# Beryllium-doped crystals, with calculated substitution energy and change in volume per atom

Listed here are 17 beryllium-doped crystals together with their substitution energy and change in volume per atom. The values were computed with PET-OMat-S in UPET.

| crystal | crystal structure | defect | substitution energy (eV) | change in volume (%) |
|---|---|---|---|---|
| CdS | zinc blende | Be-doped, cell of 32 atoms | −0.4 | −3.568 |
| ZnTe | zinc blende | Be-doped, cell of 32 atoms | 0.3 | −1.571 |
| Li3BS3 | Pnma | Be-doped, cell of 28 atoms | 0.1 | 1.089 |
| SiC | P6_3mc | Be-doped, cell of 48 atoms | 3.3 | −0.159 |
| PbSe | rock salt | Be-doped, cell of 32 atoms | 0.4 | −0.296 |
| Ga2SbAs | P-4m2 | Be-doped, cell of 32 atoms | 0.4 | −2.102 |
| InP | zinc blende | Be-doped, cell of 32 atoms | 0.4 | −3.257 |
| Al5Ga2Sb2As5 | R3m | Be-doped, cell of 42 atoms | 0.7 | −1.309 |
| MgSiP2 | I-42d | Be-doped, cell of 40 atoms | 0.8 | −1.978 |
| Al4In2As5P | P3m1 | Be-doped, cell of 36 atoms | 1.0 | −0.897 |
| Ni | fcc | Be-doped, cell of 27 atoms | −0.7 | −1.032 |
| MgO2 | Pa-3 | Be-doped, cell of 48 atoms | 1.5 | −2.350 |
| GaCuSe2 | I-42d | Be-doped, cell of 40 atoms | −0.2 | −1.865 |
| SnS2 | I4_1/amd | Be-doped, cell of 24 atoms | 1.4 | 1.982 |
| SnS | Pnma | Be-doped, cell of 32 atoms | −0.4 | −0.050 |
| Ga6SbAs5 | P31m | Be-doped, cell of 36 atoms | 0.4 | −1.857 |
| LiTaO3 | R3c | Be-doped, cell of 40 atoms | 0.5 | −2.333 |

In this table the change in volume per atom and the substitution energy show no clear relation. All defects are taken as neutral. Their energies are given for exchange of atoms with the pure elements.